### Crystals of space group P-43m compared by volume per atom and density

The table lists the volume per atom and density of 12 crystals of space group P-43m, calculated with MACE-MPA-0 in MACE. The column for mean atomic mass is derived from the formula alone.

| crystal | volume per atom (Å³) | mean atomic mass (u) | density (g/cm³) |
|---|---|---|---|
| SiGe4Sn3 | 26.817 | 84.34 | 5.2 |
| MnInF4 | 19.048 | 40.96 | 3.6 |
| NaTiCu3Se4 | 23.109 | 64.15 | 4.6 |
| NaLi7O4 | 9.173 | 11.30 | 2.0 |
| GaAl3N4 | 10.911 | 25.84 | 3.9 |
| Zn3HgS4 | 21.773 | 65.62 | 5.0 |
| Al3InAs4 | 24.757 | 61.93 | 4.2 |
| Si4GeC3 | 12.806 | 27.63 | 3.6 |
| Y3AlN4 | 16.370 | 43.72 | 4.4 |
| TaCu3S4 | 21.415 | 62.48 | 4.8 |
| Hf3TiO8 | 10.883 | 59.28 | 9.0 |
| AlB3Sb4 | 20.941 | 68.31 | 5.4 |

Mean atomic mass and volume per atom mostly rise together here. One exception: AlB3Sb4 has a higher mean atomic mass than Al3InAs4 (68.31 u against 61.93 u), while its volume per atom is smaller (20.941 Å³ against 24.757 Å³). The volume per atom is largest for SiGe4Sn3 (26.817 Å³) and smallest for NaLi7O4 (9.173 Å³).